# Table of defect formation energy, maximum shift of a host atom and outward shift of the neighbours for point defects in crystals that contain lanthanum

The table lists the defect formation energy, maximum shift of a host atom and outward shift of the neighbours of 16 point defects in crystals that contain lanthanum. All values were calculated with SevenNet-l3i5 in SevenNet 0.13.0.

| crystal | crystal structure | defect | defect formation energy (eV) | max. shift of a host atom (Å) | mean outward shift of neighbours (Å) |
|---|---|---|---|---|---|
| LaAl2Pb2 | P-3m1 | Al-on-Pb antisite, cell of 30 atoms | -0.467 | 1.25 | -0.53 |
| LaYAl2O6 | R32 | Y-on-La antisite, cell of 40 atoms | 0.140 | 0.10 | -0.10 |
| LaNi2Ge2 | I4/mmm | Ni vacancy, cell of 24 atoms | 0.754 | 0.16 | -0.14 |
| LaPd2Ge2 | I4/mmm | Pd vacancy, cell of 24 atoms | 1.327 | 0.19 | -0.18 |
| LaOs4As12 | Im-3 | As-on-Os antisite, cell of 34 atoms | 1.600 | 0.15 | 0.14 |
| LaRu2Si2 | I4/mmm | Ru vacancy, cell of 24 atoms | 1.761 | 0.05 | -0.03 |
| LaPb3 | P4/mmm | La vacancy, +1% biaxial strain in the (001) plane, cell of 31 atoms | 2.322 | 0.14 | -0.12 |
| LaTeCl | Pnma | Te vacancy, cell of 23 atoms | 2.357 | 0.28 | -0.02 |
| LaBr3 | P6_3/m | Br vacancy, cell of 23 atoms | 2.447 | 0.30 | -0.03 |
| LaRhSi3 | I4mm | La vacancy, cell of 24 atoms | 3.690 | 0.09 | -0.01 |
| La2CuO4 | Cmce | O vacancy (5-fold site), cell of 27 atoms | 3.954 | 1.27 | 0.11 |
| LaMg2Te3F | P-6m2 | La vacancy, +1.6% biaxial strain in the (0001) plane, cell of 27 atoms | 5.768 | 0.44 | 0.44 |
| LaAgO2 | R-3m | Ag-on-La antisite, cell of 28 atoms | 9.611 | 0.49 | 0.01 |
| La5YO9 | Cm | La vacancy (site 1 of 5), cell of 44 atoms | 11.316 | 1.04 | 0.32 |
| KLaTi2O6 | Amm2 | Ti vacancy (site 2 of 2), cell of 29 atoms | 14.052 | 0.39 | 0.14 |
| La2Ti2SiO9 | C2/m | Ti vacancy (site 1 of 2), cell of 27 atoms | 14.078 | 0.29 | 0.17 |

Crystals with a higher defect formation energy mostly have a larger outward shift of the neighbours as well. The Br vacancy in LaBr3 and the As-on-Os antisite in LaOs4As12 form an exception. The Br vacancy in LaBr3 has the higher defect formation energy of the two, with 2.447 eV against 1.600 eV. Its outward shift of the neighbours, however, is smaller, with -0.03 Å against 0.14 Å. The comparison of the Ti vacancy in KLaTi2O6 with the La vacancy in LaMg2Te3F also runs against the tendency. The defect formation energy is 14.052 eV for the Ti vacancy in KLaTi2O6 and 5.768 eV for the La vacancy in LaMg2Te3F, so it is higher for the Ti vacancy in KLaTi2O6. The outward shift of the neighbours is 0.14 Å for the Ti vacancy in KLaTi2O6 and 0.44 Å for the La vacancy in LaMg2Te3F, so it is smaller for the Ti vacancy in KLaTi2O6. Of the crystals in the table, 6 contain oxygen. For these, the defect formation energy averages 8.858 eV. For the rest, it averages 2.156 eV. The Ti vacancy in La2Ti2SiO9 has the highest defect formation energy in the table, at 14.078 eV. The Al-on-Pb antisite in LaAl2Pb2 has the lowest, at -0.467 eV. The defects are neutral. Their energies are for atoms exchanged with the pure elements.